### Volume per atom and elastic constant C44, crystals that contain titanium

The table below holds volume per atom and elastic constant C44 for 11 crystals that contain titanium. All values were calculated with PET-MAD-S 1.6 using UPET 0.3.1.

```
crystal,volume per atom (Å³),C44 (GPa)
Ti4PdPt3Sn4 (P-43m),19.74,61.38
TiTaCN (P4/mmm),10.39,135.51
TiMo3 (P4/mmm),15.82,68.40
Ti6Ta (I4/mmm),17.38,36.05
TiInRu2 (P4/mmm),15.53,66.50
TiAlCuW (F-43m),14.66,65.80
TiTaN2 (P-6m2),10.03,180.12
TiNbSi2 (R-3m),16.44,108.35
Ti5C2N3 (R-3m),9.82,192.04
Ti2Al10W3Mo (P4mm),15.23,85.75
HfTiNbN3 (I4mm),10.81,87.19
```

The highest elastic constant C44 belongs to Ti5C2N3 (192.04 GPa) and the lowest to Ti6Ta (36.05 GPa). Crystals with a higher elastic constant C44 mostly have a smaller volume per atom. TiNbSi2 and TiAlCuW go against the trend. Elastic constant C44: 108.35 GPa and 65.80 GPa. Volume per atom: 16.44 Å³ and 14.66 Å³, so the volume per atom of TiNbSi2 is larger. Mean elastic constant C44: 148.72 GPa for the 4 crystals that contain nitrogen, 70.32 GPa for the others. The elastic constant C44 of Ti2Al10W3Mo (85.75 GPa) is close to that of HfTiNbN3 (87.19 GPa), but their volume per atom values are 15.23 Å³ and 10.81 Å³. Whether every crystal listed here can be synthesized is not settled by calculations of this kind, and some are known only on paper.